The table below gives the density and lattice parameter a of 8 crystals of space group P3m1 that contain palladium, as calculated with r2SCAN in VASP.

| crystal | density (g/cm³) | a (Å) |
|---|---|---|
| In3Ni2Au3Pd4 | 12.61 | 4.47 |
| Ni3PdSiGe | 8.82 | 3.96 |
| PdPtPI | 9.48 | 3.65 |
| PdPtSbI | 9.90 | 4.11 |
| InCuPdBi | 9.97 | 4.20 |
| PdPtBiI | 11.22 | 4.35 |
| Al3Ni2Cu3Pd4 | 8.65 | 4.19 |
| PdPtAsI | 9.81 | 3.83 |

Of all crystals listed, In3Ni2Au3Pd4 has the largest lattice parameter a, at 4.47 Å, and PdPtPI the smallest, at 3.65 Å. Where the density is higher, the lattice parameter a is mostly larger too. Against this tendency, PdPtAsI has a higher density than Al3Ni2Cu3Pd4 (9.81 g/cm³ against 8.65 g/cm³) and still a smaller lattice parameter a (3.83 Å against 4.19 Å). When one element is exchanged for heavier members of the same group, as in PdPtPI 3.65 Å, PdPtAsI 3.83 Å, PdPtSbI 4.11 Å, PdPtBiI 4.35 Å, the lattice parameter a rises at each step. It cannot be concluded from these calculations that all of the crystals can be made. Some of them have so far existed only on paper.